**Calculated maximum zone-centre phonon frequency without LO shift and volume per atom across crystals of three elements**

Calculations with SevenNet-l3i5 in SevenNet 0.13.0 supplied the maximum zone-centre phonon frequency without LO shift and volume per atom shown here for 16 crystals of three elements. Unlike the other columns, the mean atomic mass comes directly from the formula, not from calculation.

| crystal | structure | mean atomic mass (u) | max. phonon at Γ, no LO shift (cm⁻¹) | volume per atom (Å³) |
|---|---|---|---|---|
| Li6SeC | R-3m | 16.58 | 546.75 | 11.774 |
| Si4GeC5 | I-4 | 24.50 | 749.77 | 10.860 |
| MgSiP2 | I-42d | 28.58 | 426.58 | 21.218 |
| ScAgF4 | R-3m | 38.14 | 456.37 | 13.846 |
| Co3Ni2Si10 | Immm | 38.34 | 430.21 | 12.947 |
| AlInO2 | R-3m | 43.45 | 567.52 | 11.972 |
| Zr5TiN6 | P-3m1 | 49.00 | 554.94 | 11.846 |
| MgHfO3 | Cm | 50.16 | 662.92 | 10.956 |
| ZrNiP | P-62m | 60.30 | 311.49 | 14.467 |
| Ru4GeC3 | R3m | 64.12 | 654.17 | 13.312 |
| Sr2SbCl | P4/mmm | 83.11 | 185.29 | 34.738 |
| Cd2SeS | P3m1 | 83.96 | 242.74 | 28.063 |
| Cu5AuSn6 | C2/m | 102.25 | 200.56 | 20.052 |
| NiPtGe | I-4m2 | 108.80 | 211.82 | 15.500 |
| NiPtRu2 | P4/mmm | 113.98 | 200.54 | 13.702 |
| Hg3AsP | P-6m2 | 141.53 | 221.34 | 26.665 |

At 749.77 cm⁻¹, the maximum zone-centre phonon frequency without LO shift of Si4GeC5 is the highest listed. Sr2SbCl sits at the other end with 185.29 cm⁻¹. Across the table, maximum zone-centre phonon frequency without LO shift mostly falls as volume per atom increases, so a larger volume per atom tends to mean a lower maximum zone-centre phonon frequency without LO shift. For MgSiP2 (volume per atom 21.218 Å³, maximum zone-centre phonon frequency without LO shift 426.58 cm⁻¹) and NiPtRu2 (volume per atom 13.702 Å³, maximum zone-centre phonon frequency without LO shift 200.54 cm⁻¹), the tendency fails: the larger volume per atom belongs to MgSiP2, yet its maximum zone-centre phonon frequency without LO shift is higher. Similar volume per atom need not mean similar maximum zone-centre phonon frequency without LO shift: ScAgF4 (13.846 Å³, 456.37 cm⁻¹) and NiPtRu2 (13.702 Å³, 200.54 cm⁻¹) show this.